# Table of Young's modulus, Poisson's ratio and formation energy for crystals of space group R3m that contain carbon

This table lists Young's modulus, Poisson's ratio and formation energy for 20 crystals of space group R3m that contain carbon. All values were calculated with PET-OMat-S in UPET.

```
crystal      Young's modulus (GPa)  Poisson's ratio  formation energy (eV/atom)
Si8GeC                         141           0.2388                        0.19
Zr2Ti2CN3                      365           0.2515                       -1.55
Ta4Nb3C7                       430           0.2628                       -0.59
Ta2GaC                         270           0.2642                       -0.54
SiGe3Sn3C                       81           0.2726                        0.33
TaVMoC2                        329           0.2856                       -0.43
NbSi4C5                        252           0.2875                       -0.09
Ti2Si3C5                       223           0.2938                       -0.16
HfTiC                          165           0.2960                       -0.66
Ti2Mo2C3                       240           0.3135                       -0.37
ZrTiVC2                        177           0.3216                       -0.58
Cu4Se3C4SN4                     44           0.3290                        0.18
VTlC2                          116           0.3303                        0.98
ZrSiC2                         146           0.3408                        0.03
VAlC2                          151           0.3464                        0.14
VGaC2                          134           0.3558                        0.41
VInC2                          111           0.3605                        0.65
TiTaC                          134           0.3709                       -0.61
NbSi3Ge3C                       51           0.3926                        0.33
TiCrSiC                         88           0.4088                       -0.41
```

The formation energies mostly run against the Young's moduli. A crystal with a higher Young's modulus usually has a lower formation energy. NbSi4C5 and TiTaC run against this tendency. The Young's modulus of NbSi4C5 is higher, at 252 GPa against 134 GPa. Yet its formation energy is higher, at -0.09 eV/atom against -0.61 eV/atom. Si8GeC and TiCrSiC are a further exception. Si8GeC has the higher Young's modulus, at 141 GPa against 88 GPa. Its formation energy is still higher, at 0.19 eV/atom against -0.41 eV/atom. The formation energy ranges from -1.55 eV/atom for Zr2Ti2CN3 to 0.98 eV/atom for VTlC2. The 7 crystals that contain titanium have a mean formation energy of -0.62 eV/atom. The others have a mean of 0.12 eV/atom.